Densities of states near the Fermi level across crystals that contain zirconium

Below you'll find densities of states near the Fermi level for 12 crystals that contain zirconium. These are calculated values. I used Elk with LDA. All crystal structures come from an earlier relaxation with r2SCAN. I didn't calculate the mean atomic mass. It's taken from the formula of each crystal.

| crystal | structure | mean atomic mass (u) | DOS within 0.2 eV of the Fermi level (states/eV per atom) |
|---|---|---|---|
| ZrS2 | fluorite | 51.8 | 0.2 |
| ZrZn | CsCl type | 78.3 | 0.3 |
| Zr2Nb2CN3 | R-3m | 52.8 | 0.4 |
| ZrTiS4 | R-3m | 44.6 | 0.5 |
| ZrTaSi2 | P4/mmm | 82.1 | 0.6 |
| ZrWSi2 | Pmmm | 82.8 | 0.6 |
| Zr4O | Pm-3m | 76.2 | 0.8 |
| Zr2N | CdI2 type | 65.5 | 1.0 |
| ZrPt | CsCl type | 143.2 | 1.0 |
| ZrTaW | Imma | 152.0 | 1.1 |
| ZrVW | Imma | 108.7 | 1.2 |
| Zr2Rh | I4/mcm | 95.1 | 1.4 |

- If you sort by density of states near the Fermi level, the mean atomic mass mostly rises along with it. A higher density of states near the Fermi level tends to mean a higher mean atomic mass.
- Zr2N and ZrTaSi2 go against this. Zr2N has the higher density of states near the Fermi level of the two (1.0 states/eV per atom against 0.6 states/eV per atom), but its mean atomic mass is lower: 65.5 u against 82.1 u.
- ZrTiS4 does not follow the tendency either, compared with ZrZn. Its density of states near the Fermi level is higher, at 0.5 states/eV per atom against 0.3 states/eV per atom. Its mean atomic mass is lower, though, at 44.6 u against 78.3 u.
- Zr2Rh has the highest density of states near the Fermi level, at 1.4 states/eV per atom. ZrS2 has the lowest, at 0.2 states/eV per atom.